Using VASP with PBEsol, the volume per atom and net spin moment per atom were calculated for 8 crystals that contain iron, and the results are gathered in the table.

| crystal | structure | volume per atom (Å³) | net moment per atom (μB) |
|---|---|---|---|
| FeAg2SnS4 | Fmm2 | 21.81 | 0.00 |
| MnFeB2 | I-4m2 | 7.92 | 0.73 |
| MnFeNi9Pt | P3m1 | 11.08 | 0.98 |
| Fe4Co | Fmmm | 10.90 | 2.19 |
| Fe3W | Cu3Au type | 11.38 | 0.45 |
| YCr5Fe7 | Imm2 | 11.86 | 0.52 |
| Fe2Ni | CdI2 type | 11.01 | 1.88 |
| MnFeCo | Cmmm | 10.83 | 1.78 |

There is a general trend for the volume per atom to be smaller where the net spin moment per atom is larger. Not every crystal follows this pattern. Compare Fe2Ni and MnFeB2, whose net spin moment per atom values are 1.88 μB and 0.73 μB, respectively. Although the net spin moment per atom of Fe2Ni is larger, its volume per atom (11.01 Å³) is larger than that of MnFeB2 (7.92 Å³). Of all entries, FeAg2SnS4 shows the largest volume per atom, 21.81 Å³, and MnFeB2 the smallest, 7.92 Å³.